### Calculated maximum atomic spin moment and density of states near the Fermi level across crystals of three elements

The table lists the maximum atomic spin moment and density of states near the Fermi level of 13 crystals of three elements, which we calculate with r2SCAN in VASP. The crystal structures stem from an earlier PBE relaxation.

```
crystal	structure	max. spin moment of an atom (μB)	DOS within 0.2 eV of the Fermi level (states/eV per atom)
MnFeNi6	P4/mmm	3.7	0.459
Ni2WSb	Heusler	1.2	0.687
MnFe2Pt3	P2/m	4.0	0.527
MnCoTe2	P-3m1	4.1	0.259
Fe6PtGe	P4/mmm	3.0	0.747
HfCr2N3	I4/mmm	2.9	0.226
Hf2TiMo	Heusler	0.0	1.813
VFe2Si	Heusler	0.7	0.741
Mn3GaP	Pm-3m	3.8	0.306
Co2NiAg	Pmm2	2.0	0.900
VNiSi	half-Heusler	1.0	1.139
CrW2N3	P-6m2	2.4	0.524
Hf2TiSe6	Immm	0.6	0.540
```

A larger maximum atomic spin moment tends to go with a lower density of states near the Fermi level in this set. One exception involves MnFe2Pt3 and HfCr2N3. The maximum atomic spin moment of MnFe2Pt3 is larger (4.0 μB against 2.9 μB), but its density of states near the Fermi level is higher (0.527 states/eV per atom against 0.226 states/eV per atom). The tendency also fails for Co2NiAg and Hf2TiSe6. Here Co2NiAg reaches 2.0 μB in maximum atomic spin moment against 0.6 μB for Hf2TiSe6, so its maximum atomic spin moment is larger, yet its density of states near the Fermi level is higher, with 0.900 states/eV per atom against 0.540 states/eV per atom. At 4.1 μB, the maximum atomic spin moment of MnCoTe2 exceeds that of every other crystal here, and at 0.0 μB, the maximum atomic spin moment of Hf2TiMo falls below all the rest. Splitting the table, we find a mean maximum atomic spin moment of 3.9 μB for the 4 crystals that contain manganese and of 1.5 μB for all others.